**Computed density, volume per atom and minimum direct gap for a set of crystals that contain cobalt**

For each of the 8 crystals that contain cobalt below, the density, volume per atom and minimum direct gap were calculated with LAK, using VASP 6.6.1.

```json
[
  {"crystal": "LiCoO2", "structure": "R-3m", "density (g/cm³)": 4.93, "volume per atom (Å³)": 8.24, "minimum direct gap (eV)": 2.29},
  {"crystal": "NaCoO2", "structure": "R-3m", "density (g/cm³)": 4.96, "volume per atom (Å³)": 9.54, "minimum direct gap (eV)": 2.22},
  {"crystal": "TiCoSb", "structure": "half-Heusler", "density (g/cm³)": 7.31, "volume per atom (Å³)": 17.32, "minimum direct gap (eV)": 1.93},
  {"crystal": "Zr4CoIr3Sb4", "structure": "P-43m", "density (g/cm³)": 9.73, "volume per atom (Å³)": 21.16, "minimum direct gap (eV)": 1.53},
  {"crystal": "Hf4CoIr3Sb4", "structure": "P-43m", "density (g/cm³)": 12.27, "volume per atom (Å³)": 20.72, "minimum direct gap (eV)": 1.46},
  {"crystal": "CoAgO2", "structure": "R-3m", "density (g/cm³)": 7.57, "volume per atom (Å³)": 10.90, "minimum direct gap (eV)": 1.22},
  {"crystal": "Ti4CoIr3Sb4", "structure": "P-43m", "density (g/cm³)": 9.49, "volume per atom (Å³)": 19.16, "minimum direct gap (eV)": 1.21},
  {"crystal": "CoSb3", "structure": "Im-3", "density (g/cm³)": 7.17, "volume per atom (Å³)": 24.58, "minimum direct gap (eV)": 0.42}
]
```

In terms of minimum direct gap, LiCoO2 comes top with 2.29 eV and CoSb3 bottom with 0.42 eV. As a rule, though not always, a larger volume per atom comes with a smaller minimum direct gap. Zr4CoIr3Sb4 does not follow this pattern: its volume per atom is larger than that of CoAgO2 (21.16 Å³ against 10.90 Å³), yet its minimum direct gap is larger (1.53 eV against 1.22 eV). Averaged over the 3 crystals that contain oxygen, the minimum direct gap is 1.91 eV, compared with 1.31 eV for the others.